**Computed formation energy and mean nearest-neighbour distance for crystals that contain molybdenum**

All values in the table were calculated with PBEsol using SIESTA 5.4.2. They cover the formation energy and mean nearest-neighbour distance of 19 crystals that contain molybdenum.

| crystal | structure | formation energy (eV/atom) | mean nearest-neighbour distance (Å) |
|---|---|---|---|
| WMoO6 | P-1 | −2.1351 | 1.79 |
| Mg2MoP2F | P-6m2 | −1.0401 | 2.18 |
| TaMo3 | P4/mmm | −0.1269 | 2.73 |
| MoSO | Cmmm | −1.2530 | 2.11 |
| Li5MoAs2N | P4/mmm | −0.5734 | 2.23 |
| VAlMo | I4mm | −0.1981 | 2.62 |
| TiAl4Mo | Amm2 | −0.2909 | 2.67 |
| Al3Mo2 | I4/mmm | −0.0816 | 2.64 |
| Ru6WMo | P-6m2 | −0.0609 | 2.67 |
| Re3MoO12 | P4/mmm | −1.8471 | 1.87 |
| MoSnPbO6 | P312 | −1.6945 | 2.02 |
| NbMo3O8 | C2/m | −2.2799 | 1.97 |
| Zr3MoN4 | P-6m2 | −1.6753 | 2.22 |
| NiWMo | P3m1 | 0.3026 | 2.63 |
| Mo3Si | Pm-3n | −0.3643 | 2.51 |
| Mo6As5P | P-62m | −0.3025 | 2.50 |
| Mo6SiGe | Pm-3 | −0.2711 | 2.50 |
| W2Mo | I4/mmm | −0.0082 | 2.73 |
| MoN | P6_3/mmc | −0.8313 | 2.15 |

A larger mean nearest-neighbour distance mostly goes with a higher formation energy. Compare TaMo3 and NiWMo: mean nearest-neighbour distance 2.73 Å and 2.63 Å, formation energy −0.1269 eV/atom and 0.3026 eV/atom. Despite the larger mean nearest-neighbour distance, TaMo3 has the lower formation energy. Li5MoAs2N and Zr3MoN4 have nearly the same mean nearest-neighbour distance (2.23 Å and 2.22 Å) but clearly different formation energies (−0.5734 eV/atom and −1.6753 eV/atom).